**Crystals of four elements and their net spin moment per atom and formation energy**

We tabulate the net spin moment per atom and formation energy for 18 crystals of four elements. Every entry was calculated. The method is PBE+U, and the program is VASP 6.6.1.

\begin{tabular}{lrr}
\hline
crystal & net moment per atom (μB) & formation energy (eV/atom) \\
\hline
Li2VOF4 (Cmcm) & 0.12 & -3.05 \\
Sr2CrCu2O5 (Immm) & 0.00 & -1.96 \\
ZrMnInF7 (Cmcm) & 0.50 & -3.35 \\
Ca4ScV2O9 (Fmm2) & 0.00 & -3.09 \\
Li3Mn2Ni5O12 (C2) & 0.59 & -1.54 \\
EuSi3GeO9 (P-6c2) & 0.50 & -3.05 \\
EuIn2Ir4Si4 (I-42m) & 0.00 & -0.65 \\
Li3TiV3O8 (P2\_1/c) & 0.00 & -2.68 \\
Sr3MgCrO6 (C2/c) & 0.18 & -2.88 \\
GaNiAg2F7 (Imma) & 0.00 & -2.17 \\
VAl2P3O12 (C2) & 0.11 & -2.96 \\
GdYCo4B4 (P4/mmm) & 0.71 & -0.55 \\
Mg2V2CdO8 (P2\_1/c) & 0.00 & -2.50 \\
MnZn2Cr2O8 (P2\_1/c) & 0.54 & -1.80 \\
Ti3FeBi5O15 (Cm) & 0.21 & -2.34 \\
EuTiB2O6 (R-3) & 0.70 & -3.21 \\
Li4NiSi2O7 (Cc) & 0.14 & -2.64 \\
BaFe2Sb2O7 (R32) & 0.00 & -2.02 \\
\hline
\end{tabular}

No clear link between the net spin moment per atom and the formation energy appears in this table. GdYCo4B4 has a net spin moment per atom of 0.71 μB, and EuTiB2O6 one of 0.70 μB. These are nearly equal. The formation energy is −0.55 eV/atom for GdYCo4B4 but −3.21 eV/atom for EuTiB2O6.